## Computed defect formation energy and gap between filled and empty levels of oxygen interstitials

This table holds defect formation energy and gap between filled and empty levels of 8 oxygen interstitials. None of it is measured. I calculated everything with PBEsol in VASP.

\begin{tabular}{lrrrr}
\hline
crystal & crystal structure & defect & defect formation energy (eV) & gap between filled and empty levels (eV) \\
\hline
AlIn5Sb6 & Pmm2 & O interstitial, cell of 25 atoms & -2.231 & 0.015 \\
Ba2ZrTiO6 & Pmm2 & O interstitial, cell of 41 atoms & 0.968 & 2.393 \\
AlGaO3 & R3 & O interstitial, cell of 41 atoms & 2.136 & 3.455 \\
C & I4\_1/amd & O interstitial, −1\% biaxial strain in the (001) plane, cell of 33 atoms & 8.044 & 3.692 \\
K3I2Cl & C2/m & O interstitial, +2.4\% biaxial strain in the (11-20) plane, cell of 25 atoms & 0.364 & 2.190 \\
TiPtGe & R3m & O interstitial, −0.5\% biaxial strain in the (111) plane, cell of 25 atoms & -0.430 & 0.618 \\
InAs & wurtzite & O interstitial, cell of 37 atoms & -0.882 & 0.000 \\
ScGa2InO6 & R3 & O interstitial, cell of 41 atoms & 1.811 & 2.458 \\
\hline
\end{tabular}

- The gap between filled and empty levels and the defect formation energy tend to rise together in this table.
- One exception: the O interstitial in AlIn5Sb6 has a larger gap between filled and empty levels than the O interstitial in InAs, 0.015 eV against 0.000 eV, but its defect formation energy is lower, -2.231 eV against -0.882 eV.
- Mean defect formation energy: -0.434 eV for the 3 crystals that contain indium, 2.216 eV for the rest.

Defect energies are for neutral defects, with atoms exchanged with the pure elements.